### Maximum shift of a host atom and outward shift of the neighbours results for point defects in crystals that contain yttrium

The following maximum shift of a host atom and outward shift of the neighbours values were obtained from UPET 0.3.1 calculations with PET-MAD-S 1.6+D3(BJ). The set comprised 7 point defects in crystals that contain yttrium.

| crystal | crystal structure | defect | max. shift of a host atom (Å) | mean outward shift of neighbours (Å) |
|---|---|---|---|---|
| YSc2GaN4 | R3m | Y-on-Ga antisite, cell of 32 atoms | 0.12 | 0.101 |
| YSc4N5 | Immm | N vacancy (site 2 of 3), cell of 29 atoms | 0.13 | 0.093 |
| Y2ScInN4 | R3m | Sc-on-In antisite, cell of 32 atoms | 0.04 | -0.040 |
| Y9Sc2InN12 | C2/m | Sc-on-Y antisite (site 2 of 4), cell of 24 atoms | 0.11 | -0.075 |
| LuY2ScO6 | R3 | Sc-on-Y antisite (site 1 of 2), cell of 30 atoms | 0.15 | -0.125 |
| Y2TaNbO8 | C2 | O vacancy (site 4 of 4), cell of 23 atoms | 0.29 | -0.179 |
| YTeF | R-3m | F vacancy, cell of 23 atoms | 0.66 | -0.275 |

As a rule, where the outward shift of the neighbours was larger, the maximum shift of a host atom was smaller. The trend did not hold for the Y-on-Ga antisite in YSc2GaN4 compared with the Sc-on-In antisite in Y2ScInN4. Although the Y-on-Ga antisite in YSc2GaN4 had the larger outward shift of the neighbours (0.101 Å versus -0.040 Å), its maximum shift of a host atom (0.12 Å) was larger than that of the Sc-on-In antisite in Y2ScInN4 (0.04 Å). A mean outward shift of the neighbours of 0.020 Å was found for the 4 crystals that contain nitrogen, compared with -0.193 Å for the remainder.